Computed elastic constant C44 and mean nearest-neighbour distance of crystals that contain platinum

Below are the elastic constant C44 and mean nearest-neighbour distance of 10 crystals that contain platinum. None of these numbers are measured. They come from PET-OMat-S calculations done in UPET.

| crystal | C44 (GPa) | mean nearest-neighbour distance (Å) |
|---|---|---|
| Mn3Co2PtSb3 (P3m1) | 44.88 | 2.5176 |
| LaPd3Pt2 (P6/mmm) | 53.81 | 2.7864 |
| NiCuPt (half-Heusler) | 2.90 | 2.4335 |
| Ni3PtSiGe (P3m1) | 46.29 | 2.4070 |
| Ti2AlPt2P (R3m) | 43.98 | 2.5471 |
| TiNiPtRu (P4mm) | 89.89 | 2.5904 |
| ZnPt6Sn (P4/mmm) | 72.42 | 2.7929 |
| TaPt2Mo5 (P-4m2) | 51.97 | 2.5827 |
| CuPtIrRu (P4mm) | 122.33 | 2.6603 |
| TaPt3 (Cu3Au type) | 73.33 | 2.8248 |

If you compare mean nearest-neighbour distances and elastic constants C44, the crystals with the larger mean nearest-neighbour distances mostly also have the higher elastic constants C44. LaPd3Pt2 and TiNiPtRu are a case where the trend breaks. Although LaPd3Pt2 has the larger mean nearest-neighbour distance, at 2.7864 Å versus 2.5904 Å, its elastic constant C44 is lower, at 53.81 GPa versus 89.89 GPa. A similar case is Ti2AlPt2P against Ni3PtSiGe. The mean nearest-neighbour distance of Ti2AlPt2P is larger (2.5471 Å versus 2.4070 Å), but its elastic constant C44 of 43.98 GPa is lower than the 46.29 GPa of Ni3PtSiGe. The mean nearest-neighbour distance is largest for TaPt3, with 2.8248 Å, and smallest for Ni3PtSiGe, with 2.4070 Å.